We report here the electron affinity and band gap of 11 films that contain indium. Each value comes from a PBEsol calculation run in GPAW 26.7.0. Before these calculations, all structures were relaxed with r2SCAN.

| crystal | crystal structure | film | electron affinity (eV) | band gap (eV) |
|---|---|---|---|---|
| GaInTeS2(010) | Imm2 | 7.5 Å | 3.100 | 1.891 |
| InCl(001) | Cmcm | 6.8 Å | 3.241 | 1.992 |
| In2AsN(100) | Pmn2_1 | 3.9 Å | 3.309 | 1.716 |
| AlIn2Sb3(010) | Imm2 | 13.6 Å | 3.704 | 0.797 |
| InSb(110) | zinc blende | 9.2 Å | 3.705 | 0.783 |
| GaInAs2(11-20) | P3m1 | 8.3 Å | 3.808 | 1.281 |
| NaInSe2(11-20) | R-3m | 6.0 Å | 3.817 | 0.852 |
| LiInO2(110) | I4_1/amd | 9.2 Å | 3.893 | 1.581 |
| In2SbAs(11-20) | R3m | 6.7 Å | 4.366 | 0.344 |
| Ga3In2As5(010) | Cm | 6.2 Å | 4.598 | 0.359 |
| Ga2InAs2P(100) | Imm2 | 6.1 Å | 4.672 | 0.469 |

When the crystals are compared pairwise, the one with the larger band gap mostly has the smaller electron affinity. Against this trend, LiInO2(110) has a larger band gap than AlIn2Sb3(010) (1.581 eV versus 0.797 eV), and still the electron affinity of LiInO2(110) is larger: 3.893 eV against 3.704 eV. The largest band gap in the table belongs to InCl(001), at 1.992 eV, and the smallest to In2SbAs(11-20), at 0.344 eV. Averaged over the 3 crystals that contain antimony, the band gap is 0.641 eV. For the remaining crystals the average is 1.268 eV.